Longitudinal speed of sound and shear modulus across crystals of space group C2/m

VASP calculations at the PBE level gave the longitudinal speed of sound and shear modulus of the 15 crystals of space group C2/m listed here.

\begin{tabular}{lrr}
\hline
crystal & longitudinal speed of sound (km/s) & shear modulus (GPa) \\
\hline
Mg4ZnSe5 & 5.064 & 39 \\
Mg4ZnS5 & 6.829 & 49 \\
Mg3Zn2O5 & 7.592 & 89 \\
ScGaO3 & 7.193 & 65 \\
CaMg2AsN & 5.436 & 25 \\
Ni3P2Cl2 & 5.070 & 32 \\
Mg4ZnO5 & 8.406 & 104 \\
NaMnO2 & 6.251 & 55 \\
AlInCu2O4 & 6.086 & 52 \\
Na2LiRh3O6 & 5.806 & 60 \\
Ca4TeCI2 & 3.627 & 18 \\
LiPSe2 & 3.032 & 12 \\
Mg4SiSnO8 & 7.778 & 75 \\
LiPbIO & 2.224 & 8 \\
Mg4ZrSiO8 & 8.090 & 74 \\
\hline
\end{tabular}

Longitudinal speed of sound and shear modulus mostly rise together here. Compare Mg4ZnS5 and Na2LiRh3O6: the longitudinal speed of sound is 6.829 km/s against 5.806 km/s, the shear modulus 49 GPa against 60 GPa, so Mg4ZnS5 combines a higher longitudinal speed of sound with a shear modulus that is lower. Series with one element replaced down its group: Mg4ZnO5 104 GPa, Mg4ZnS5 49 GPa, Mg4ZnSe5 39 GPa. Each step lowers the shear modulus. The shear modulus averages 65 GPa over the 9 crystals that contain oxygen and 29 GPa over all others. The shear modulus ranges from 8 GPa for LiPbIO to 104 GPa for Mg4ZnO5. Whether every crystal listed can be made is not settled by these calculations. Some are known only on paper.